We calculated the band gaps of 7 crystals of two elements at the LDA (VWN) level with FLEUR MaX-R8.1. The values are listed in the table below. Prior to these calculations, the geometries were optimised with PBE+D3(BJ). We note that the mean atomic mass follows from the composition and was not computed.

\begin{tabular}{lrrr}
\hline
crystal & structure & band gap (eV) & mean atomic mass (u) \\
\hline
CdBr2 & R-3m & 2.418 & 90.74 \\
WSe2 & P6\_3/mmc & 0.819 & 113.93 \\
NbSe2 & P6\_3/mmc & 0.000 & 83.62 \\
ZnO & P4\_2/mnm & 0.725 & 40.69 \\
TaTe2 & Pa-3 & 0.000 & 145.38 \\
Bi2S3 & R-3m & 0.421 & 102.83 \\
WN & I4/mmm & 0.000 & 98.92 \\
\hline
\end{tabular}

For the crystals considered here, knowing the mean atomic mass gives little indication of the band gap.